The calculations used PBEsol in GPAW and cover 19 crystals that contain sodium. For each, the table gives the maximum zone-centre phonon frequency without LO shift, band gap and mean nearest-neighbour distance.

```
crystal         structure  max. phonon at Γ, no LO shift (cm⁻¹)  band gap (eV)  mean nearest-neighbour distance (Å)
Na3ClO              Pm-3m                                410.08            2.1                                 2.43
CsNaGeH6            F-43m                               1690.15            0.7                                 1.92
Na2HgSn             F-43m                                179.32            0.0                                 3.12
Na3LiS4             P-3m1                                430.07            1.2                                 2.49
BaNa2S2             P-3m1                                219.90            2.9                                 2.88
CsNaMnH6            F-43m                               1701.36            2.3                                 1.94
NaH              P6_3/mmc                                807.05            3.1                                 2.27
NaBi               P4/mmm                                160.80            0.0                                 3.40
Na2MgSe2             Ibam                                354.13            2.1                                 2.69
Na6Te2ClO8F         Fm-3m                                807.98            2.9                                 2.07
NaIrSi3              I4mm                                409.69            0.0                                 2.51
Na2Au2TeSe           P4mm                                169.83            0.0                                 2.90
NaBCl4               Cmcm                                686.66            5.5                                 2.02
NaAuS            P6_3/mmc                                175.44            0.0                                 2.68
KNaHgTe2            P-4m2                                159.68            0.0                                 3.06
Na2S         antifluorite                                206.95            2.4                                 2.82
Na2AlBC2            P-6m2                                954.81            0.0                                 2.13
NaTi2PC              P4mm                                604.69            0.0                                 2.23
NaYAsBr            P4/mmm                                188.69            0.0                                 2.86
```

Crystals with a larger mean nearest-neighbour distance tend to have a lower maximum zone-centre phonon frequency without LO shift. The tendency does not hold for BaNa2S2 and NaAuS. Although BaNa2S2 has a larger mean nearest-neighbour distance, 2.88 Å compared with 2.68 Å, its maximum zone-centre phonon frequency without LO shift of 219.90 cm⁻¹ is higher than the 175.44 cm⁻¹ of NaAuS. The mean nearest-neighbour distance is largest for NaBi and smallest for CsNaGeH6.